Data brief on crystals that contain hafnium: minimum direct gap, Debye temperature and elastic constant C11

The table holds calculated minimum direct gap, Debye temperature and elastic constant C11 for 12 crystals that contain hafnium. All runs used r2SCAN in the unnamed plane-wave code.

```
crystal,structure,minimum direct gap (eV),elastic Debye temperature (K),C11 (GPa)
ZrHfSe4,I-4m2,0.700,248.64,175.91
ZrHfS4,I-4m2,1.281,313.35,202.59
HfGeO4,I4_1md,2.709,551.55,430.00
KLaHf2O6,Fm-3m,3.232,508.28,373.51
Sr2HfPbO6,Fm-3m,3.254,445.53,293.35
HfTiPb2O6,P4mm,3.337,331.76,268.22
MgHfN2,P3m1,3.692,451.66,357.35
KLaHfO4,P4/nmm,3.980,352.46,184.47
Ba2ZrHfO6,P4/mmm,4.029,513.23,329.67
ZrHfO4,I-4m2,4.851,367.83,354.17
HfO2,Pa-3,4.952,491.28,423.55
MgHf2ZnO6,R3,5.237,428.65,308.56
```

Crystals with a higher elastic constant C11 mostly have a higher Debye temperature as well, though not in every case. Compare MgHfN2 with Ba2ZrHfO6: MgHfN2 has the higher elastic constant C11 (357.35 GPa versus 329.67 GPa), but a Debye temperature (451.66 K) that is lower than that of Ba2ZrHfO6 (513.23 K). A second exception: ZrHfO4 has the higher elastic constant C11 (354.17 GPa against 293.35 GPa for Sr2HfPbO6), yet its Debye temperature is lower (367.83 K against 445.53 K). Averaged over the 9 crystals that contain oxygen, the Debye temperature is 443.40 K, against 337.88 K for the rest. I find the highest Debye temperature for HfGeO4 (551.55 K) and the lowest for ZrHfSe4 (248.64 K).